## Transverse speed of sound and static permittivity in a set of crystals that contain oxygen

We calculated the transverse speed of sound and static permittivity of 10 crystals that contain oxygen with PBEsol in the unnamed plane-wave code, and the table collects the results. The mean atomic mass was obtained from the chemical formula rather than from the calculations.

```
crystal             mean atomic mass (u)  transverse speed of sound (km/s)  static relative permittivity
HfO2 (Pbca)                           70                              2.91                         18.85
Ba3Zr2TiO9 (P-3m1)                    52                              4.03                         96.53
HfGe2SnO8 (I-4)                       48                              3.14                         18.26
MgSnO3 (R-3)                          38                              3.73                         10.66
ZrGeO4 (Pmn2_1)                       38                              4.31                         22.58
MgZr2O5 (Cmcm)                        36                              3.67                         13.64
Mg2GeSnO6 (R3)                        34                              4.04                         11.01
Na3Y2ScO6 (C2/m)                      32                              3.81                         15.87
TiO2 (C2/m)                           27                              4.14                         31.71
Mg5Zn2O7 (C2/m)                       26                              4.81                         13.67
```

Crystals with a higher mean atomic mass mostly have a lower transverse speed of sound. The tendency does not hold for ZrGeO4 and Na3Y2ScO6. Although ZrGeO4 has the higher mean atomic mass, 38 u compared with 32 u, its transverse speed of sound of 4.31 km/s is higher than the 3.81 km/s of Na3Y2ScO6. The transverse speed of sound ranges from 2.91 km/s for HfO2 to 4.81 km/s for Mg5Zn2O7.